Calculated maximum gap near the Fermi level, substitution energy and change in volume per atom across point defects in crystals that contain zinc

We computed maximum gap near the Fermi level, substitution energy and change in volume per atom with PBEsol in the unnamed plane-wave code for 17 point defects in crystals that contain zinc, and the table gives the results.

| crystal | crystal structure | defect | max. gap near the Fermi level (eV) | substitution energy (eV) | change in volume (%) |
|---|---|---|---|---|---|
| ZnS | wurtzite | C-doped, cell of 48 atoms | 1.2 | 6.176 | -1.42 |
| Zn2PHO5 | P-1 | Al-doped, cell of 36 atoms | 3.4 | -1.066 | 1.42 |
| Mg2ZnCdO4 | Pmm2 | B-doped, cell of 32 atoms | 1.1 | 0.297 | 1.34 |
| Zn3CdSO3 | Pm | Ga-doped, +1.5% biaxial strain in the (001) plane, cell of 32 atoms | 0.2 | -0.824 | -1.55 |
| ZnGeO3 | Pnma | Si-doped, cell of 40 atoms | 2.1 | -2.737 | -1.40 |
| MgZnO2 | R-3m | N-doped, cell of 28 atoms | 2.1 | 5.109 | 0.47 |
| Zn2CdHgS4 | P3m1 | Cu-doped, cell of 32 atoms | 0.7 | 1.601 | -1.07 |
| TiZnO3 | R3c | Cu-doped, cell of 40 atoms | 1.6 | 2.256 | -0.08 |
| Mg3ZnO4 | R-3m | H-doped, cell of 32 atoms | 3.5 | 6.157 | 1.75 |
| MgZn2O3 | Cm | Y-doped, cell of 36 atoms | 1.3 | -0.815 | 2.98 |
| Mg3Zn2O5 | I4/mmm | In-doped, cell of 50 atoms | 1.7 | 4.541 | 2.72 |
| ZnCu2GeS4 | Pmn2_1 | As-doped, cell of 32 atoms | 0.4 | 1.497 | 0.96 |
| ZnHgS2 | P6_3mc | Br-doped, cell of 32 atoms | 0.3 | 0.711 | 3.19 |
| ZnAg2SiS4 | Pc | Cl-doped, cell of 32 atoms | 1.4 | 1.548 | 2.36 |
| ZnSe | wurtzite | Ge-doped, cell of 36 atoms | 0.7 | 1.867 | 1.87 |
| ZnO | wurtzite | As-doped, cell of 48 atoms | 0.8 | 2.822 | 1.55 |
| Mg5Zn2O7 | C2/m | Al-doped, cell of 42 atoms | 2.9 | -1.272 | 0.86 |

The largest maximum gap near the Fermi level in the table belongs to H-doped Mg3ZnO4 (3.5 eV), the smallest to Ga-doped Zn3CdSO3 (0.2 eV). For these crystals, the substitution energy does not follow the maximum gap near the Fermi level in any consistent way. Averaged over the 6 crystals that contain sulfur, the maximum gap near the Fermi level is 0.7 eV, compared with 1.9 eV for the rest.

The defect energies assume atoms are exchanged with the pure elements, and the defects carry no charge.